The table lists the maximum gap near the Fermi level and defect formation energy of 14 selenium vacancies, calculated with PBE+D3(BJ) in GPAW 26.7.0.

```
crystal,crystal structure,defect,max. gap near the Fermi level (eV),defect formation energy (eV)
Sb2Se3,Pnma,"Se vacancy (1-fold site), cell of 39 atoms",0.6,1.294
Se,P3_221,"Se vacancy, cell of 26 atoms",0.2,1.412
HfSe2,CdI2 type,"Se vacancy, −1.5% biaxial strain in the (0001) plane, cell of 26 atoms",0.5,1.444
GaSe,R3m,"Se vacancy (site 1 of 2), cell of 27 atoms",0.5,1.631
Ga2In2Se3S,P3m1,"Se vacancy (site 1 of 3), +1% biaxial strain in the (0001) plane, cell of 31 atoms",0.5,2.034
Bi2Sb2Te3Se3,R3m,"Se vacancy (site 2 of 3), cell of 29 atoms",0.3,2.069
GaIn3Se4,P3m1,"Se vacancy (site 3 of 4), cell of 31 atoms",0.4,2.192
GaIn3TeSe3,P3m1,"Se vacancy (site 3 of 3), cell of 31 atoms",0.3,2.375
Ga2SeS,P6_3mc,"Se vacancy, −1.5% biaxial strain in the (0001) plane, cell of 31 atoms",0.5,2.379
ScSb3Te2Se4,R3m,"Se vacancy (next to 3 Sb and 3 Sc), cell of 29 atoms",0.3,2.578
Ga3InSe2S2,P3m1,"Se vacancy (site 1 of 2), cell of 31 atoms",0.3,2.766
W2Mo2Se5S3,Pm,"Se vacancy (site 2 of 5), cell of 23 atoms",0.2,3.068
WMo3Se8,P-6m2,"Se vacancy (site 3 of 4), cell of 35 atoms",0.3,3.097
Al8Se7S,Cm,"Se vacancy (site 3 of 7), cell of 31 atoms",0.7,3.317
```

The data gave no indication that the defect formation energy and the maximum gap near the Fermi level were related. A similar defect formation energy did not imply a similar maximum gap near the Fermi level: the Se vacancy in Ga2In2Se3S (2.034 eV) and the Se vacancy in Bi2Sb2Te3Se3 (2.069 eV) had values of maximum gap near the Fermi level of 0.5 eV and 0.3 eV, respectively.

The defects were treated as neutral. Their energies were taken relative to the pure elements as the reservoir for added or removed atoms.